### Minimum direct gap, electron affinity and surface energy for films with (110) faces

We calculated the minimum direct gap, electron affinity and surface energy of 9 films with (110) faces. The method was PBEsol, and the program was the unnamed code. The results are in the table.

```
crystal         crystal structure    film  minimum direct gap (eV)  electron affinity (eV)  surface energy (J/m²)
CsCl(110)               CsCl type   8.6 Å                    4.391                   1.037                   0.17
HfO2(110)                  Pca2_1  10.9 Å                    4.003                   1.813                   1.64
NaPN2(110)                  I-42d  10.5 Å                    3.237                   2.278                   1.54
CaS(110)                rock salt  10.0 Å                    1.867                   2.457                   1.03
SrCaTe2(110)               P4/mmm  16.2 Å                    1.591                   2.927                   0.33
Cs2PtH3F3(110)               Fmm2  12.4 Å                    2.492                   2.995                   0.15
MgZnO2(110)                P4/mmm   8.5 Å                    2.682                   3.281                   0.87
BeSnP2(110)                 I-42d   3.8 Å                    1.376                   4.478                   0.83
BeSnAs2(110)                I-42d  15.8 Å                    0.688                   4.597                   0.85
```

A larger minimum direct gap generally went with a smaller electron affinity. This was a tendency, not a strict rule. The tendency failed for MgZnO2(110) and CaS(110). MgZnO2(110) had a larger minimum direct gap (2.682 eV against 1.867 eV). But its electron affinity of 3.281 eV was larger than the 2.457 eV of CaS(110). The minimum direct gap ranged from 0.688 eV for BeSnAs2(110) to 4.391 eV for CsCl(110).